Ionisation energy, surface energy and minimum direct gap for films with (001) faces

Below are ionisation energy, surface energy and minimum direct gap of 6 films with (001) faces. All values were calculated with PBEsol in the unnamed plane-wave code.

```
crystal      crystal structure    film  ionisation energy (eV)  surface energy (J/m²)  minimum direct gap (eV)
ZnSb(001)                 Pbca   4.0 Å                     4.5                    0.5                    1.128
RuS2(001)                 Pa-3   8.4 Å                     5.0                    1.4                    0.824
AuO(001)                  C2/c   5.1 Å                     6.2                    1.0                    0.265
HfO2(001)                 Pbca  10.1 Å                     7.3                    1.7                    3.652
TaAlO4(001)               C2/m  12.3 Å                     6.9                    0.9                    4.014
GeO2(001)             P4_12_12   7.2 Å                     8.1                    1.5                    2.200
```

The surface energy is highest for HfO2(001), at 1.7 J/m², and lowest for ZnSb(001), at 0.5 J/m². Where the ionisation energy is higher, the surface energy is usually higher too. TaAlO4(001) does not fit this trend. Its ionisation energy is higher than that of RuS2(001) (6.9 eV against 5.0 eV), yet its surface energy is lower (0.9 J/m² against 1.4 J/m²).